Results for crystals of four elements: formation energy, minimum direct gap and effective hole mass

Calculated formation energy, minimum direct gap and effective hole mass for 12 crystals of four elements are given in the table. The calculations used optB88-vdW as implemented in CP2K 2026.2.

| crystal | structure | formation energy (eV/atom) | minimum direct gap (eV) | hole mass (mₑ) |
|---|---|---|---|---|
| Pb4TeSe2S | Pm | -0.5815 | 0.7 | 0.247 |
| Sn5Te2SeS2 | I4mm | -0.4028 | 0.4 | 0.258 |
| GaInAsCl | R3m | -0.4719 | 1.2 | 0.324 |
| CsLuCdTe3 | Cmcm | -1.1067 | 1.5 | 0.340 |
| YScAlN3 | Imm2 | -1.6979 | 1.2 | 0.392 |
| CsLuCdSe3 | Cmcm | -1.3985 | 2.0 | 0.454 |
| ZnHgPb6S8 | P2/m | -0.6674 | 0.9 | 0.467 |
| YScGaN3 | Imm2 | -1.3396 | 1.6 | 0.605 |
| AlInB2N4 | P3m1 | -0.5569 | 0.6 | 0.622 |
| KLiSn4I10 | I422 | -1.0484 | 1.5 | 1.056 |
| KLiSn4Cl10 | I422 | -1.4464 | 3.0 | 1.264 |
| Ca2CdSnCl8 | P4mm | -1.8057 | 2.3 | 2.927 |

At the upper end of the formation energy values is Sn5Te2SeS2 with -0.4028 eV/atom. At the lower end is Ca2CdSnCl8 with -1.8057 eV/atom. The minimum direct gap and the formation energy broadly move in opposite directions. Crystals with a larger minimum direct gap mostly have a lower formation energy. Compare YScGaN3 with YScAlN3. The minimum direct gap is 1.6 eV for YScGaN3 and 1.2 eV for YScAlN3, so it is larger for YScGaN3, yet the formation energy of YScGaN3, -1.3396 eV/atom, is higher than the -1.6979 eV/atom of YScAlN3. Averaged over the 3 crystals that contain sulfur, the formation energy is -0.5506 eV/atom. For the rest of the table the mean is -1.2080 eV/atom.